Minimum optical phonon frequency, transverse speed of sound and volume per atom of crystals of two elements: calculated values

For each of 7 crystals of two elements, the table gives the minimum optical phonon frequency, transverse speed of sound and volume per atom as calculated with PBEsol in the unnamed plane-wave code.

| crystal | structure | min. optical phonon at Γ (cm⁻¹) | transverse speed of sound (km/s) | volume per atom (Å³) |
|---|---|---|---|---|
| Nb4Sn3 | I4/mmm | 74.54 | 2.9 | 19.2 |
| WN | wurtzite | 84.52 | 2.3 | 11.5 |
| ZrO2 | I4_1/amd | 125.33 | 2.8 | 14.2 |
| Co7Ni2 | P-31m | 133.18 | 3.6 | 10.4 |
| Nb2N3 | P-3m1 | 149.67 | 4.7 | 10.3 |
| Zr6C5 | C2/m | 185.05 | 4.8 | 13.9 |
| NiSi2 | fluorite | 310.30 | 3.3 | 13.0 |

- At the top of the minimum optical phonon frequency range is NiSi2 with 310.30 cm⁻¹, and at the bottom is Nb4Sn3 with 74.54 cm⁻¹.
- Crystals with a higher transverse speed of sound mostly have a higher minimum optical phonon frequency as well.
- Nb2N3 does not follow this: its transverse speed of sound is higher than that of NiSi2 (4.7 km/s against 3.3 km/s), yet its minimum optical phonon frequency is lower (149.67 cm⁻¹ against 310.30 cm⁻¹).